Here we have 9 films with (100) faces that contain germanium, and the table gives their electron affinity, ionisation energy and minimum direct gap as we calculate them with PBE in GPAW.

| crystal | crystal structure | film | electron affinity (eV) | ionisation energy (eV) | minimum direct gap (eV) |
|---|---|---|---|---|---|
| ZrGeO4(100) | Cmmm | 13.2 Å | 6.6 | 7.68 | 1.1 |
| Si2Ge2SnC(100) | Imm2 | 3.8 Å | 4.1 | 4.89 | 1.1 |
| Sr3Cd3Ge3Te8S4(100) | – | 13 Å, S at the surface | 4.5 | 5.35 | 0.8 |
| SiGe(100) | Pnma | 13.1 Å, H-capped | 3.9 | 4.37 | 0.5 |
| SiGe5(100) | I-4m2 | 6.1 Å, H-capped | 3.4 | 4.66 | 1.4 |
| SiGe2(100) | Pmn2_1 | 6.0 Å, H-capped | 3.2 | 4.72 | 1.5 |
| SiGe2Pb(100) | Pmn2_1 | 4.2 Å | 4.0 | 4.36 | 0.4 |
| Sr3Cd3Ge3Te8Se4(100) | – | 13 Å, Se at the surface | 4.7 | 5.40 | 0.7 |
| Si3GeC2(100) | Imm2 | 8.1 Å | 4.9 | 5.14 | 0.4 |

Electron affinity and ionisation energy tend to move together here: a larger electron affinity usually comes with a higher ionisation energy. Compare SiGe2Pb(100) with SiGe2(100). With 4.0 eV against 3.2 eV, SiGe2Pb(100) has the larger electron affinity, yet its ionisation energy of 4.36 eV comes out lower than the 4.72 eV we find for SiGe2(100).